### The maximum atomic spin moment and gap between filled and empty levels of point defects in crystals that contain oxygen

For 14 point defects in crystals that contain oxygen we tabulate the maximum atomic spin moment and gap between filled and empty levels. These are computed results, obtained with PBE using VASP 6.6.1. Structural relaxation was carried out earlier with PBEsol and not repeated for these calculations.

| crystal | crystal structure | defect | max. spin moment of an atom (μB) | gap between filled and empty levels (eV) |
|---|---|---|---|---|
| TaNbAl2N4O2 | P1 | Si-doped, cell of 30 atoms | 0.183 | 0.664 |
| ZrHf3O8 | Pmm2 | In-doped, cell of 24 atoms | 0.116 | 0.000 |
| Ba3Sr3P4O16 | C2/m | N-doped, cell of 26 atoms | 0.502 | 0.543 |
| LaYAl2O6 | R32 | Pb-doped, cell of 40 atoms | 0.272 | 0.211 |
| GeO2 | P4_2/mnm | N-doped, −2% biaxial strain in the (001) plane, cell of 24 atoms | 0.560 | 0.711 |
| ZnCdO2 | R3m | Ag-doped, cell of 28 atoms | 0.267 | 0.000 |
| ZrHfO4 | P-4m2 | 6.25% N, −1% biaxial strain in the (001) plane | 0.415 | 0.189 |
| Ta2O5 | Cmmm | 5% N, +0.8% biaxial strain in the (001) plane | 0.467 | 1.050 |
| YNbO4 | P2_1 | Nb vacancy, cell of 23 atoms | 0.420 | 0.015 |
| Mg3MnO4 | C2/m | Mg-on-Mn antisite, cell of 32 atoms | 4.378 | 1.557 |
| ZrO2 | P2_1/c | Zr vacancy, cell of 23 atoms | 0.003 | 0.000 |
| HfTi3O8 | Cmmm | 6.25% N | 0.451 | 0.363 |
| ScTaO4 | I-4m2 | N-doped, cell of 30 atoms | 0.476 | 0.625 |
| SrTiO3 | P4/mmm | 16.7% N, +1% biaxial strain in the (001) plane | 0.465 | 0.000 |

As a general trend, a crystal with a larger maximum atomic spin moment tends to have a larger gap between filled and empty levels too. The trend does not hold for SrTiO3 with 16.7% N and Si-doped TaNbAl2N4O2. Although the maximum atomic spin moment of SrTiO3 with 16.7% N is larger (0.465 μB against 0.183 μB), its gap between filled and empty levels of 0.000 eV is smaller than the 0.664 eV of Si-doped TaNbAl2N4O2.

The maximum atomic spin moment ranges from 0.003 μB for the Zr vacancy in ZrO2 up to 4.378 μB for the Mg-on-Mn antisite in Mg3MnO4. The maximum atomic spin moment hardly separates Ta2O5 with 5% N (0.467 μB) from SrTiO3 with 16.7% N (0.465 μB). The gap between filled and empty levels, by contrast, does: 1.050 eV against 0.000 eV.